### Calculated distance to the site's neighbours and change in volume per atom of point defects in crystals that contain lanthanum

In this example, 7 point defects in crystals that contain lanthanum are compared. Their distance to the site's neighbours and change in volume per atom were calculated with PBEsol, using VASP.

```
crystal,crystal structure,defect,mean distance to neighbours (Å),change in volume (%)
LaLuO3,P3m1,16.7% Hf,2.148,-1.1
LaH2F,P6/mmm,6.25% O,2.389,0.9
LaOs4P12,Im-3,"As-doped, cell of 34 atoms",2.411,0.8
LaCu5,P6/mmm,3.33% Au,2.617,1.1
Cs2NaLaCl6,Fm-3m,"Ca-doped, cell of 40 atoms",2.677,0.1
LaB6,Pm-3m,"Ca-doped, cell of 28 atoms",3.036,-0.1
La,hcp,"6.25% Y, +0.8% biaxial strain in the (0001) plane",3.673,0.1
```

No clear relation between change in volume per atom and distance to the site's neighbours can be seen in this table. The largest change in volume per atom in the table is found for LaCu5 with 3.33% Au (1.1 %), and the smallest change in volume per atom for LaLuO3 with 16.7% Hf (-1.1 %).